**Calculation record: effective electron mass, volume per atom and formation energy of crystals of space group Imm2 that contain sulfur**

For 11 crystals of space group Imm2 that contain sulfur, the effective electron mass, volume per atom and formation energy were calculated with r2SCAN, using VASP 6.6.1, and are listed below.

```
crystal     electron mass (mₑ)  volume per atom (Å³)  formation energy (eV/atom)
Mg2CdSe2S                 0.21                 25.84                     −1.2676
Zn5TeSe3S                 0.14                 23.16                     −0.7916
Mg5TeSe3S                 0.25                 26.77                     −1.4034
Mg5TeSeS3                 0.28                 25.23                     −1.4701
Cd5TeSe3S                 0.10                 29.36                     −0.7086
Ga2Se2S                   0.20                 24.26                     −0.7353
Na3LiZn2S4                0.26                 19.64                     −1.1170
Cd5SeS4                   0.14                 26.11                     −0.7843
Zn5SeS4                   0.18                 20.15                     −0.9508
Zn2BeSe2S                 0.20                 19.76                     −0.9038
In2Se2S                   0.17                 29.00                     −0.6884
```

The effective electron mass ranges from 0.10 mₑ for Cd5TeSe3S to 0.28 mₑ for Mg5TeSeS3. As a tendency, the crystals with the larger effective electron masses have the lower formation energies. Ga2Se2S and Zn5TeSe3S depart from this tendency. The effective electron mass of Ga2Se2S is larger (0.20 mₑ against 0.14 mₑ), but its formation energy is higher (−0.7353 eV/atom against −0.7916 eV/atom).